### Crystals that contain zinc and their calculated band gaps

Calculations with r2SCAN+rVV10 in the unnamed plane-wave code have given us the band gaps of 8 crystals that contain zinc, which are set out in the table below. Structural relaxation had already been carried out with rVV10 before these values were calculated. No calculation stands behind the mean atomic mass, which we obtained from the formula of each crystal.

```
crystal          mean atomic mass (u)  band gap (eV)
ZnSiSe3 (Cm)                    66.08           0.68
MnZnCl4 (C2/m)                  43.69           2.87
ZnAl2P2I2 (R3m)                 62.16           0.00
ZnPbO2 (Pmma)                   76.14           1.05
ZnCuO2 (Pmma)                   40.23           0.00
ZnCd3O4 (I4mm)                  58.33           0.00
TiZnTe4 (P2/m)                 103.94           0.00
ZnGeO2 (Pmma)                   42.50           0.32
```

Within this set, the band gap does not follow the mean atomic mass in any recognisable way.